Table of distance to the site's neighbours, substitution energy and change in volume per atom for point defects in crystals that contain titanium

I ran r2SCAN+rVV10 calculations in the unnamed plane-wave code for 11 point defects in crystals that contain titanium, and the table gives the distance to the site's neighbours, substitution energy and change in volume per atom that came out of them.

```
crystal    crystal structure                      defect  mean distance to neighbours (Å)  substitution energy (eV)  change in volume (%)
Li2TiF6             P4_2/mnm  Fe-doped, cell of 36 atoms                            1.834                      7.58                  -0.4
TiAl2O5                 Cmcm   S-doped, cell of 48 atoms                            2.246                      4.84                   4.3
SrTiO3      cubic perovskite  Mo-doped, cell of 40 atoms                            1.958                      4.33                   0.7
TiO2                I4_1/amd  La-doped, cell of 30 atoms                            2.308                      3.77                   7.3
TiSnSe2S2               P3m1  Sb-doped, cell of 24 atoms                            2.641                      3.49                   3.0
TiFe4Si3              P4/mmm  As-doped, cell of 32 atoms                            2.382                      2.31                   0.8
Ti3VAl2C2               P3m1  Mn-doped, cell of 32 atoms                            2.094                      1.43                  -0.8
TiRu               CsCl type  Co-doped, cell of 32 atoms                            2.633                      1.23                  -0.7
Ti                    P6/mmm  Mn-doped, cell of 36 atoms                            2.794                      0.53                  -0.7
BaCaTi2O6               Amm2  Sr-doped, cell of 40 atoms                            2.782                     -0.24                  -2.0
TiCr2            cubic Laves  Mn-doped, cell of 24 atoms                            2.394                     -0.36                  -0.4
```

- Crystals with a higher substitution energy mostly have a smaller distance to the site's neighbours.
- La-doped TiO2 and Mn-doped Ti3VAl2C2 go against this: with 3.77 eV against 1.43 eV, La-doped TiO2 has the higher substitution energy, while its distance to the site's neighbours (2.308 Å) is larger than that of Mn-doped Ti3VAl2C2 (2.094 Å).
- The largest distance to the site's neighbours in the table belongs to Mn-doped Ti, at 2.794 Å, and the smallest to Fe-doped Li2TiF6, at 1.834 Å.

For these neutral defects, the energies refer to atoms exchanged with the pure elements.